We look at 11 crystals that contain vanadium. Their volume per atom, density of states near the Fermi level and formation energy were calculated with PBE. The code was GPAW. The mean atomic mass does not depend on the method. It follows from the formula.

<table>
<tr><th>crystal</th><th>structure</th><th>volume per atom (Å³)</th><th>DOS within 0.2 eV of the Fermi level (states/eV per atom)</th><th>formation energy (eV/atom)</th><th>mean atomic mass (u)</th></tr>
<tr><td>TaVMo</td><td>P3m1</td><td>15.87</td><td>1.097</td><td>-0.055</td><td>109.28</td></tr>
<tr><td>Ta3VSi4</td><td>Pmm2</td><td>15.45</td><td>0.420</td><td>-0.284</td><td>88.27</td></tr>
<tr><td>Ta2VC3</td><td>I4/mmm</td><td>10.65</td><td>0.408</td><td>-0.570</td><td>74.81</td></tr>
<tr><td>V3Fe3Sn2</td><td>P-6m2</td><td>14.73</td><td>0.819</td><td>0.003</td><td>69.72</td></tr>
<tr><td>V2Pd4Si3</td><td>Amm2</td><td>14.33</td><td>0.532</td><td>-0.420</td><td>67.98</td></tr>
<tr><td>HfV3Si4</td><td>Pm</td><td>14.37</td><td>0.775</td><td>-0.452</td><td>55.46</td></tr>
<tr><td>V2CrFe</td><td>P4/mmm</td><td>12.09</td><td>0.650</td><td>-0.156</td><td>52.43</td></tr>
<tr><td>ZrVC</td><td>R3m</td><td>13.96</td><td>0.864</td><td>-0.469</td><td>51.39</td></tr>
<tr><td>Ti7V</td><td>P-6m2</td><td>16.90</td><td>1.377</td><td>0.061</td><td>48.25</td></tr>
<tr><td>NbVN2</td><td>P4/mmm</td><td>9.94</td><td>0.714</td><td>-0.945</td><td>42.97</td></tr>
<tr><td>VS</td><td>Pnma</td><td>13.65</td><td>0.946</td><td>-0.909</td><td>41.50</td></tr>
</table>

Sort the crystals by formation energy. The volume per atom then mostly rises along the list. So a higher formation energy tends to go with a larger volume per atom. The tendency does not hold for V2CrFe and HfV3Si4. The formation energy is -0.156 eV/atom for V2CrFe and -0.452 eV/atom for HfV3Si4. The volume per atom is 12.09 Å³ for V2CrFe and 14.37 Å³ for HfV3Si4, so smaller for V2CrFe. The largest volume per atom in the table belongs to Ti7V. The smallest belongs to NbVN2.